For 11 crystals of space group Pmmm that contain selenium we calculated the mean nearest-neighbour distance and lattice parameter b with PBEsol, running GPAW, and the results are summarised below. The mean atomic mass column is derived from the formula and is not a result of the runs.

<table>
<tr><th>crystal</th><th>mean nearest-neighbour distance (Å)</th><th>mean atomic mass (u)</th><th>b (Å)</th></tr>
<tr><td>CdPb3Te3Se</td><td>3.05</td><td>149.5</td><td>6.29</td></tr>
<tr><td>Pb4SeS3</td><td>2.95</td><td>125.5</td><td>5.95</td></tr>
<tr><td>Sn4TeSeS2</td><td>2.94</td><td>93.2</td><td>5.96</td></tr>
<tr><td>Sn4TeSe2S</td><td>2.93</td><td>99.1</td><td>6.01</td></tr>
<tr><td>Sn4SeS3</td><td>2.87</td><td>81.2</td><td>5.79</td></tr>
<tr><td>Cd4TeSeS2</td><td>2.76</td><td>90.0</td><td>5.63</td></tr>
<tr><td>Ge4TeSeS2</td><td>2.75</td><td>70.2</td><td>5.56</td></tr>
<tr><td>Ge4SeS3</td><td>2.68</td><td>58.2</td><td>5.39</td></tr>
<tr><td>Sc2ZrAs2Se2</td><td>2.67</td><td>69.8</td><td>5.35</td></tr>
<tr><td>Sc2ZrAs2SeS</td><td>2.63</td><td>63.1</td><td>5.27</td></tr>
<tr><td>Na6SeC</td><td>2.60</td><td>28.6</td><td>5.34</td></tr>
</table>

At the top end, CdPb3Te3Se reaches a lattice parameter b of 6.29 Å, and at the bottom end Sc2ZrAs2SeS has 5.27 Å. The lattice parameter b generally follows the mean nearest-neighbour distance: where one is larger, the other is usually larger. Compare Pb4SeS3 and Sn4TeSe2S: 2.95 Å against 2.93 Å for the mean nearest-neighbour distance, but 5.95 Å against 6.01 Å for the lattice parameter b, so the lattice parameter b of Pb4SeS3 is smaller despite its larger mean nearest-neighbour distance. In Ge4SeS3 5.39 Å, Sn4SeS3 5.79 Å, Pb4SeS3 5.95 Å, where one element moves down its group, the lattice parameter b goes up at every step. Of the crystals listed, 5 contain tellurium. Their mean lattice parameter b is 5.89 Å, compared with 5.51 Å for the rest. Bear in mind that some of these crystals exist only on paper, and calculations of this kind do not tell us which can be made.